### Crystals with the fcc structure: density of states near the Fermi level and Fermi velocity

I ran PBE+SOC calculations in FLEUR MaX-R8.1 for 8 crystals with the fcc structure, and the table collects their density of states near the Fermi level and Fermi velocity. Before these calculations, the structures had been relaxed with PBEsol.

```json
[
  {"crystal": "Ag", "DOS within 0.2 eV of the Fermi level (states/eV per atom)": 0.3, "mean Fermi velocity (×10⁵ m/s)": 14.2},
  {"crystal": "Au", "DOS within 0.2 eV of the Fermi level (states/eV per atom)": 0.3, "mean Fermi velocity (×10⁵ m/s)": 13.0},
  {"crystal": "Cu", "DOS within 0.2 eV of the Fermi level (states/eV per atom)": 0.3, "mean Fermi velocity (×10⁵ m/s)": 10.9},
  {"crystal": "Rh", "DOS within 0.2 eV of the Fermi level (states/eV per atom)": 1.3, "mean Fermi velocity (×10⁵ m/s)": 6.0},
  {"crystal": "Ca", "DOS within 0.2 eV of the Fermi level (states/eV per atom)": 1.2, "mean Fermi velocity (×10⁵ m/s)": 3.5},
  {"crystal": "Y", "DOS within 0.2 eV of the Fermi level (states/eV per atom)": 1.5, "mean Fermi velocity (×10⁵ m/s)": 3.4},
  {"crystal": "Ba", "DOS within 0.2 eV of the Fermi level (states/eV per atom)": 1.6, "mean Fermi velocity (×10⁵ m/s)": 3.1},
  {"crystal": "Pd", "DOS within 0.2 eV of the Fermi level (states/eV per atom)": 2.1, "mean Fermi velocity (×10⁵ m/s)": 2.9}
]
```

Fermi velocity ranges from 2.9 ×10⁵ m/s for Pd up to 14.2 ×10⁵ m/s for Ag. Crystals with a higher density of states near the Fermi level mostly have a lower Fermi velocity, though not in every case. One case against the trend: for Rh the density of states near the Fermi level is 1.3 states/eV per atom and the Fermi velocity is 6.0 ×10⁵ m/s, for Ca the density of states near the Fermi level is 1.2 states/eV per atom and the Fermi velocity is 3.5 ×10⁵ m/s. The higher density of states near the Fermi level here comes with the higher Fermi velocity.